### Longitudinal speed of sound and c-axis thermal expansion coefficient at 300 K of crystals that contain arsenic

Calculations with PBEsol, run in VASP, supply the longitudinal speed of sound and c-axis thermal expansion coefficient at 300 K of the 9 crystals that contain arsenic in the table.

| crystal | longitudinal speed of sound (km/s) | c-axis thermal expansion coefficient at 300 K (×10⁻⁶/K) |
|---|---|---|
| CaZn2As2 (P-3m1) | 4.6 | 19 |
| Al4AsP3 (P3m1) | 7.2 | 3 |
| B2SbAs (R3m) | 6.6 | 4 |
| Al2GaAs2P (P3m1) | 5.9 | 4 |
| BaCd2As2 (P-3m1) | 3.8 | 19 |
| TiAs (NiAs type) | 6.1 | 13 |
| AlB2As3 (I-4m2) | 6.7 | 5 |
| BaAuAs (P6_3/mmc) | 3.5 | 18 |
| NaMgAs (P4/nmm) | 4.6 | 16 |

The c-axis thermal expansion coefficient at 300 K and the longitudinal speed of sound mostly move in opposite directions in this table. CaZn2As2 and BaAuAs run against this trend: CaZn2As2 has the larger c-axis thermal expansion coefficient at 300 K (19 ×10⁻⁶/K against 18 ×10⁻⁶/K), yet its longitudinal speed of sound is higher, 4.6 km/s against 3.5 km/s.